## Crystals that contain ruthenium: Young's modulus, elastic constant C11, mean nearest-neighbour distance and elastic constant C12

This section reports calculated Young's modulus, elastic constant C11, mean nearest-neighbour distance and elastic constant C12 for 9 crystals that contain ruthenium. All values come from PBEsol calculations carried out in the unnamed plane-wave code.

\begin{tabular}{lrrrr}
\hline
crystal & Young's modulus (GPa) & C11 (GPa) & mean nearest-neighbour distance (Å) & C12 (GPa) \\
\hline
TiAgRu2 (I-4m2) & 241.94 & 283.6 & 2.714 & 212 \\
HfRuN (P3m1) & 183.21 & 318.4 & 2.128 & 181 \\
Ta2AlRu3 (P4/mmm) & 240.29 & 325.8 & 2.665 & 228 \\
RuSi (P2\_13) & 285.91 & 329.2 & 2.378 & 180 \\
TaCuRhRu (P4mm) & 262.61 & 341.3 & 2.611 & 246 \\
FeCoRuSi (F-43m) & 266.71 & 344.6 & 2.473 & 198 \\
AuRu (WC type) & 175.93 & 351.3 & 2.761 & 227 \\
Nb4Ru2CN (P-3m1) & 241.20 & 398.4 & 2.300 & 193 \\
Zr2RuN3 (P-3m1) & 426.48 & 543.4 & 2.196 & 191 \\
\hline
\end{tabular}

At 2.761 Å, the mean nearest-neighbour distance of AuRu exceeds that of every other entry, and at 2.128 Å, the mean nearest-neighbour distance of HfRuN is below all the rest. Taken as a whole, the table suggests that a higher elastic constant C12 usually accompanies a larger mean nearest-neighbour distance. TiAgRu2 and TaCuRhRu illustrate an exception: the mean nearest-neighbour distance of TiAgRu2 (2.714 Å) is larger than that of TaCuRhRu (2.611 Å), but the elastic constant C12 of TiAgRu2 (212 GPa) is lower than that of TaCuRhRu (246 GPa).